# Substitution energy and density of states near the Fermi level for a set of point defects in crystals that contain titanium

For 14 point defects in crystals that contain titanium, substitution energy and density of states near the Fermi level were computed with Quantum ESPRESSO at the PBE level and are collected below.

| crystal | crystal structure | defect | substitution energy (eV) | DOS within 0.4 eV of the Fermi level (states/eV per atom) |
|---|---|---|---|---|
| TiWPC | P-6m2 | As-doped, cell of 32 atoms | 0.6 | 0.382 |
| ZrTi2N3 | P-3m1 | Sn-doped, cell of 24 atoms | 6.4 | 0.398 |
| TiZnGa2 | P4/mmm | Ag-doped, cell of 32 atoms | 0.2 | 0.339 |
| HfTiH4 | R-3m | Fe-doped, cell of 24 atoms | 2.3 | 0.413 |
| Ti2NCl | P-6m2 | C-doped, cell of 36 atoms | 1.6 | 0.616 |
| Hf2Ti2C3N | R-3m | Nb-doped, cell of 32 atoms | 0.3 | 0.185 |
| TiNbCo4 | F-43m | Ta-doped, cell of 24 atoms | -0.2 | 1.496 |
| Ti4Al2CN | P-3m1 | Ga-doped, cell of 32 atoms | -0.2 | 0.434 |
| TiAl6W | P4/mmm | Sc-doped, cell of 32 atoms | 0.3 | 0.357 |
| TiN | rock salt | In-doped, cell of 32 atoms | 6.0 | 0.386 |
| TiNb3Al2C2 | P3m1 | B-doped, cell of 32 atoms | 0.8 | 0.363 |
| HfTiN | Cmmm | O-doped, cell of 24 atoms | -1.3 | 0.483 |
| Ti2NbAlRu4 | R-3m | Zn-doped, cell of 32 atoms | 1.3 | 0.255 |
| NaTiO2 | R-3m | Zr-doped, cell of 28 atoms | -0.4 | 0.292 |

In this set, substitution energy and density of states near the Fermi level appear unrelated. The highest substitution energy in the table belongs to Sn-doped ZrTi2N3 (6.4 eV), the lowest to O-doped HfTiN (-1.3 eV).

The defects considered are neutral. Their energies are given for atoms exchanged with the pure elements.